### Density and mean nearest-neighbour distance of crystals that contain iron, calculated values

For this sheet I ran EAM calculations in LAMMPS 22 Jul 2025 on 15 crystals that contain iron. The table gives the resulting density and mean nearest-neighbour distance. I did not calculate the mean atomic mass. It is fixed by the chemical formula alone.

| crystal | structure | density (g/cm³) | mean atomic mass (u) | mean nearest-neighbour distance (Å) |
|---|---|---|---|---|
| FePdPt2 | P4/mmm | 16.54 | 138.11 | 2.690 |
| FeMo3 | R-3m | 9.73 | 85.92 | 2.671 |
| FeCo4Pt3 | I4/mmm | 14.81 | 109.60 | 2.574 |
| FeCoPd | P3m1 | 9.64 | 73.73 | 2.548 |
| Fe3Ni5Pt4 | Pmmm | 14.33 | 103.44 | 2.535 |
| FeNi2Pd | Pmm2 | 9.49 | 69.91 | 2.528 |
| Fe2CoCu | I4/mmm | 8.31 | 58.54 | 2.527 |
| Fe4CoNi3 | I4/mmm | 8.38 | 57.30 | 2.513 |
| Fe2CoNi | Cm | 8.41 | 57.33 | 2.510 |
| FeNi6Pt | Fm-3m | 11.31 | 75.39 | 2.502 |
| Fe2CoNi2 | Imm2 | 8.51 | 57.60 | 2.499 |
| Fe3Co3Ni2 | P2/c | 8.54 | 57.72 | 2.495 |
| Fe14CoPd | Pm-3m | 8.32 | 59.20 | 2.468 |
| Fe4Co3Pt | Im-3m | 10.83 | 74.41 | 2.457 |
| Fe4Ni3 | C2/m | 8.41 | 57.07 | 2.429 |

- Crystals with a higher mean atomic mass mostly have a larger mean nearest-neighbour distance as well.
- I note an exception in Fe4Co3Pt and Fe4CoNi3: Fe4Co3Pt has the higher mean atomic mass (74.41 u, against 57.30 u for Fe4CoNi3), while its mean nearest-neighbour distance of 2.457 Å is smaller than the 2.513 Å of Fe4CoNi3.
- In this table FePdPt2 has the largest mean nearest-neighbour distance, 2.690 Å, and Fe4Ni3 the smallest, 2.429 Å.